**Calculated mean nearest-neighbour distance and degree of spin polarisation near the Fermi level of crystals that contain nickel**

Each row gives the calculated mean nearest-neighbour distance and degree of spin polarisation near the Fermi level of one of 8 crystals that contain nickel (PBE, the unnamed code).

| crystal | structure | mean nearest-neighbour distance (Å) | degree of spin polarisation (%) |
|---|---|---|---|
| Fe4Co3Ni | Im-3m | 2.4643 | 70.7 |
| NiAu | R-3m | 2.6897 | 67.5 |
| Ni2AgAu | C2/m | 2.6892 | 63.0 |
| Fe2Co2Ni | R3m | 2.4878 | 57.4 |
| FeNi2 | I4/mmm | 2.5035 | 57.2 |
| MnAlNiSi | F-43m | 2.4590 | 39.5 |
| MnFeNi6 | Fm-3m | 2.5153 | 39.1 |
| FeNi4Ir2Ge | P4/mmm | 2.5388 | 16.8 |

These data show no clear trend of mean nearest-neighbour distance with degree of spin polarisation near the Fermi level. At the extremes of degree of spin polarisation near the Fermi level stand Fe4Co3Ni with 70.7 % and FeNi4Ir2Ge with 16.8 %.